We report calculated mean nearest-neighbour distance and density for 13 crystals that contain nitrogen. Calculations used CHGNet 0.3.0 in the chgnet package.

```json
[
  {"crystal": "MoN", "structure": "P6_3/mmc", "mean nearest-neighbour distance (Å)": 2.1835, "density (g/cm³)": 8.913},
  {"crystal": "NbN", "structure": "NiAs type", "mean nearest-neighbour distance (Å)": 2.2198, "density (g/cm³)": 8.175},
  {"crystal": "Cr3SnN", "structure": "Pm-3m", "mean nearest-neighbour distance (Å)": 2.1280, "density (g/cm³)": 7.896},
  {"crystal": "ZrVN2", "structure": "P4/mmm", "mean nearest-neighbour distance (Å)": 2.2028, "density (g/cm³)": 6.565},
  {"crystal": "ZrVCN", "structure": "P3m1", "mean nearest-neighbour distance (Å)": 2.1599, "density (g/cm³)": 6.384},
  {"crystal": "VN", "structure": "WC type", "mean nearest-neighbour distance (Å)": 2.0620, "density (g/cm³)": 6.260},
  {"crystal": "LaTiNO2", "structure": "I2_12_12_1", "mean nearest-neighbour distance (Å)": 2.0925, "density (g/cm³)": 6.189},
  {"crystal": "ScGaIn2N4", "structure": "I-4", "mean nearest-neighbour distance (Å)": 2.0533, "density (g/cm³)": 5.677},
  {"crystal": "Ti5CN4", "structure": "I4/m", "mean nearest-neighbour distance (Å)": 2.1234, "density (g/cm³)": 5.264},
  {"crystal": "GaAl3N4", "structure": "Pm-3m", "mean nearest-neighbour distance (Å)": 2.0642, "density (g/cm³)": 4.878},
  {"crystal": "Sc3Al2N5", "structure": "I4/mmm", "mean nearest-neighbour distance (Å)": 2.0885, "density (g/cm³)": 4.120},
  {"crystal": "GaAl3N4", "structure": "P-4m2", "mean nearest-neighbour distance (Å)": 1.9120, "density (g/cm³)": 3.941},
  {"crystal": "CaCd2C3N6", "structure": "C2/m", "mean nearest-neighbour distance (Å)": 1.5338, "density (g/cm³)": 3.773}
]
```

The data show a general trend of mean nearest-neighbour distance rising with density. For VN and Ti5CN4 the trend does not hold: VN has the higher density (6.260 g/cm³, 5.264 g/cm³ for Ti5CN4), and its mean nearest-neighbour distance of 2.0620 Å is smaller than the 2.1234 Å of Ti5CN4. MoN has the highest density in the table (8.913 g/cm³), and CaCd2C3N6 has the lowest density (3.773 g/cm³). For the subset of 3 crystals that contain aluminium, the mean density is 4.313 g/cm³. For the remaining crystals it is 6.510 g/cm³.